## Table of layer spacing and electron affinity for sheets that contain iodine

SIESTA calculations with LDA gave the layer spacing and electron affinity of the 6 sheets that contain iodine tabulated below.

\begin{tabular}{lrrr}
\hline
crystal & form & layer spacing (Å) & electron affinity (eV) \\
\hline
ZrIN & 2 layers & 9.158 & 4.7 \\
PbI2 & 4 layers & 6.783 & 4.0 \\
CdI2 & parallel, I over Cd & 6.737 & 4.2 \\
YIO & 3 layers & 8.969 & 3.1 \\
MgI2 & 2 layers & 6.708 & 2.9 \\
HfIN & 2 layers & 10.318 & 4.3 \\
\hline
\end{tabular}

The electron affinity is largest for ZrIN and smallest for MgI2, at 4.7 eV and 2.9 eV. As a rule, the electron affinity is larger where the layer spacing is larger. YIO is an exception: its layer spacing is larger than that of CdI2 (8.969 Å against 6.737 Å), yet its electron affinity is smaller (3.1 eV against 4.2 eV).